For 11 single layers, the table gives the electron affinity, ionisation energy, effective hole mass and minimum direct gap. These values come from calculations with HSE06+D3, carried out in VASP.

\begin{tabular}{lrrrr}
\hline
crystal & electron affinity (eV) & ionisation energy (eV) & hole mass (mₑ) & minimum direct gap (eV) \\
\hline
SnS2 & 4.859 & 7.40 & 0.4 & 2.818 \\
InSiTe3 & 4.192 & 5.68 & 0.3 & 1.538 \\
InS & 4.231 & 6.86 & 4.0 & 2.715 \\
Al2Se5 & 3.623 & 6.00 & 0.5 & 2.572 \\
InGeTe3 & 4.077 & 5.69 & 0.3 & 1.662 \\
MgCl2 & 1.719 & 9.22 & 0.9 & 7.498 \\
As2Te2S & 3.770 & 5.17 & 0.4 & 1.466 \\
YSiTe3 & 4.521 & 6.17 & 0.2 & 1.847 \\
Ga2SnI6 & 3.393 & 6.47 & 2.1 & 3.151 \\
SiBiTe3 & 3.732 & 5.70 & 0.8 & 2.315 \\
MgPSe3 & 3.494 & 6.58 & 0.5 & 3.086 \\
\hline
\end{tabular}

Of all the crystals listed, InS has the largest effective hole mass (4.0 mₑ) and YSiTe3 the smallest (0.2 mₑ). On the whole, crystals with a larger minimum direct gap also have a larger effective hole mass, though the pattern is not without exceptions. SnS2 does not fit this tendency: its minimum direct gap is larger than that of SiBiTe3 (2.818 eV against 2.315 eV), yet its effective hole mass is smaller (0.4 mₑ against 0.8 mₑ). YSiTe3 and As2Te2S also fail to follow the pattern. The values 1.847 eV and 1.466 eV give YSiTe3 the larger minimum direct gap, but YSiTe3 reaches an effective hole mass of 0.2 mₑ, which is smaller than the 0.4 mₑ of As2Te2S. Averaged over the 5 crystals that contain tellurium, the effective hole mass comes to 0.4 mₑ. For the remaining crystals the mean is 1.4 mₑ.